**Computed outward shift of the neighbours, defect formation energy and maximum shift of a host atom of point defects in crystals that contain hafnium**

This page collects 14 point defects in crystals that contain hafnium together with their outward shift of the neighbours, defect formation energy and maximum shift of a host atom, which we calculated with MACE-MPA-0 using MACE 0.3.16.

```
crystal,crystal structure,defect,mean outward shift of neighbours (Å),defect formation energy (eV),max. shift of a host atom (Å)
BaHfAl4,R3m,"Hf vacancy, +1% biaxial strain in the (111) plane, cell of 23 atoms",0.070,0.20,0.48
ZrHf2Sn3N8,P1,"Zr-on-Sn antisite (site 2 of 3), cell of 28 atoms",0.004,-3.74,0.07
HfTaSi2,P4/mmm,"Hf-on-Ta antisite, cell of 32 atoms",0.042,-1.00,0.04
Zr2HfSiO8,Cmm2,"Zr vacancy (site 2 of 2), cell of 23 atoms",0.136,13.99,0.22
HfTi2N3,P-3m1,"Hf vacancy, cell of 23 atoms",0.070,3.05,0.11
ZrHfC2,R-3m,"Zr vacancy, cell of 27 atoms",0.111,7.79,0.11
HfTaNbC3,P3m1,"Ta vacancy, cell of 23 atoms",0.073,5.62,0.08
HfV2,cubic Laves,"V-on-Hf antisite, cell of 24 atoms",-0.076,0.26,0.09
ZrHf6InN8,Fm-3m,"Zr-on-Hf antisite, cell of 32 atoms",0.048,0.08,0.05
Ba3ZrHf2O9,P4/mmm,"Ba vacancy (site 1 of 2), cell of 29 atoms",0.070,8.03,0.11
ZrHfGe2O8,I-4,"Ge vacancy (site 1 of 2), cell of 23 atoms",0.158,10.35,0.17
HfTi3CN3,P4/mmm,"Ti vacancy (next to 6 N), cell of 31 atoms",0.102,3.35,0.11
Zr2HfTiO8,I-42m,"Ti-on-Zr antisite, cell of 48 atoms",-0.174,1.31,0.17
HfTiSi4,P2_1/m,"Si vacancy (site 2 of 4), cell of 23 atoms",0.005,1.78,0.10
```

- Of all the crystals in the table, the Ge vacancy in ZrHfGe2O8 has the largest outward shift of the neighbours at 0.158 Å, while the Ti-on-Zr antisite in Zr2HfTiO8 has the smallest at −0.174 Å.
- The defect formation energy and the outward shift of the neighbours broadly move together here, with a higher defect formation energy typically paired with a larger outward shift of the neighbours.
- The tendency does not hold for the Ti-on-Zr antisite in Zr2HfTiO8 and the Hf-on-Ta antisite in HfTaSi2. Although the defect formation energy of the Ti-on-Zr antisite in Zr2HfTiO8 is higher (1.31 eV against −1.00 eV), its outward shift of the neighbours is smaller than that of the Hf-on-Ta antisite in HfTaSi2 (−0.174 Å against 0.042 Å).

We consider only neutral defects, with energies taken for atoms exchanged with the pure elements.